**Crystals of space group Immm that contain oxygen compared by band gap and Debye temperature**

The table lists the band gap and Debye temperature of 9 crystals of space group Immm that contain oxygen, calculated with PBEsol in VASP.

```
crystal,band gap (eV),elastic Debye temperature (K)
Si3GeO8,3.802,1016.8
HfSi3O8,3.527,790.9
LuTa2AlO8,2.472,491.7
Ge3SnO8,1.184,639.5
K2TiO3,0.857,520.5
W3GeO8,0.000,488.5
WGe3O8,0.000,634.4
Sr2PbO3,0.000,316.3
Ba2PdO3,0.000,337.3
```

Crystals with a higher Debye temperature mostly have a larger band gap as well. WGe3O8 runs against this tendency: its Debye temperature is higher than that of LuTa2AlO8 (634.4 K against 491.7 K), yet its band gap is smaller (0.000 eV against 2.472 eV). LuTa2AlO8 and W3GeO8 have nearly the same Debye temperature (491.7 K and 488.5 K) but clearly different band gaps (2.472 eV and 0.000 eV). Measured band gaps are usually larger than those that PBEsol gives.